## Maximum shift of a host atom, outward shift of the neighbours and defect formation energy of point defects in crystals that contain tin

This table lists the maximum shift of a host atom, outward shift of the neighbours and defect formation energy of 7 point defects in crystals that contain tin. The values were calculated with PBEsol in VASP 6.6.1.

| crystal | crystal structure | defect | max. shift of a host atom (Å) | mean outward shift of neighbours (Å) | defect formation energy (eV) |
|---|---|---|---|---|---|
| Ba2NbSnO6 | P4/mmm | O vacancy (next to 1 Nb and 1 Sn), cell of 29 atoms | 0.53 | -0.23 | 4.72 |
| Si3Sn2C | P3m1 | C-on-Si antisite (next to 1 C), cell of 24 atoms | 0.34 | -0.34 | 2.05 |
| Cu2ZnSnS4 | I-42m | Cu-on-Sn antisite, cell of 32 atoms | 0.18 | -0.18 | 1.25 |
| TiSn3Se4S4 | C2/m | S vacancy (next to 2 Sn and 1 Ti), cell of 23 atoms | 0.53 | 0.21 | 0.96 |
| Sn4Te3SeS4 | Cm | Te vacancy (site 2 of 3), cell of 23 atoms | 0.42 | 0.09 | 0.63 |
| Si11Sn | P-4m2 | Sn-on-Si antisite (site 1 of 6), cell of 24 atoms | 0.17 | 0.17 | 0.55 |
| GeSn5N8 | F-43m | Ge-on-Sn antisite (4-fold site), cell of 28 atoms | 0.12 | -0.12 | -0.01 |

When the defect formation energy is higher, the maximum shift of a host atom is usually larger too. One exception can be seen when the C-on-Si antisite in Si3Sn2C is compared with the S vacancy in TiSn3Se4S4. The C-on-Si antisite in Si3Sn2C has the higher defect formation energy, 2.05 eV against 0.96 eV. But its maximum shift of a host atom is smaller, 0.34 Å against 0.53 Å.